## Calculated minimum direct gap and electron affinity of films with (111) faces

In the following table, 8 films with (111) faces are compared by their minimum direct gap and electron affinity, as calculated with r2SCAN in GPAW. For the relaxation of the structures, which was done first, PBE was used.

```
crystal     crystal structure                    film  minimum direct gap (eV)  electron affinity (eV)
Ge(111)               diamond        16.6 Å, H-capped                     0.44                   4.124
CsRbS(111)                  –  9 Å, Cs at the surface                     2.22                   0.561
RbNaS(111)                  –  9 Å, Na at the surface                     2.30                   2.198
Rb2S(111)                   –  9 Å, Rb at the surface                     2.33                   0.818
RbKS(111)                   –   9 Å, K at the surface                     2.49                   1.101
C(111)                diamond         6.2 Å, H-capped                     3.34                   0.566
SrH2(111)            fluorite                  10.2 Å                     3.39                   2.353
Li2O(111)        antifluorite                  13.4 Å                     3.43                   0.710
```

Of the crystals listed, Li2O(111) has the largest minimum direct gap, at 3.43 eV, and Ge(111) has the smallest, at 0.44 eV. The minimum direct gap and the electron affinity of these crystals show no evident connection. Although the minimum direct gap of C(111) (3.34 eV) is close to that of SrH2(111) (3.39 eV), the two crystals differ markedly in electron affinity, with 0.566 eV and 2.353 eV.